All the values in the table below come from calculations, not measurements: PET-OMAD-S in UPET was used to work out the Young's modulus and linear thermal expansion coefficient at 300 K of 10 elemental crystals.

| crystal | structure | Young's modulus (GPa) | linear thermal expansion at 300 K (×10⁻⁶/K) |
|---|---|---|---|
| Ir | R-3m | 526 | 8 |
| Si | P6_3/mmc | 125 | 3 |
| Nb | Fd-3m | 72 | 7 |
| Lu | hcp | 68 | 10 |
| Ga | Cmce | 68 | 21 |
| Sb | R-3m | 62 | 11 |
| Y | hcp | 54 | 7 |
| Au | fcc | 50 | 17 |
| Ba | fcc | 12 | 22 |
| Na | hcp | 7 | 50 |

Broadly speaking, where the linear thermal expansion coefficient at 300 K is larger, the Young's modulus is lower. Not every pair follows this. The Young's modulus of Lu (68 GPa) is higher than that of Y (54 GPa), even though Lu has a larger linear thermal expansion coefficient at 300 K, 10 ×10⁻⁶/K against 7 ×10⁻⁶/K. Of the crystals in the table, Na has the largest linear thermal expansion coefficient at 300 K, at 50 ×10⁻⁶/K, and Si has the smallest, at 3 ×10⁻⁶/K.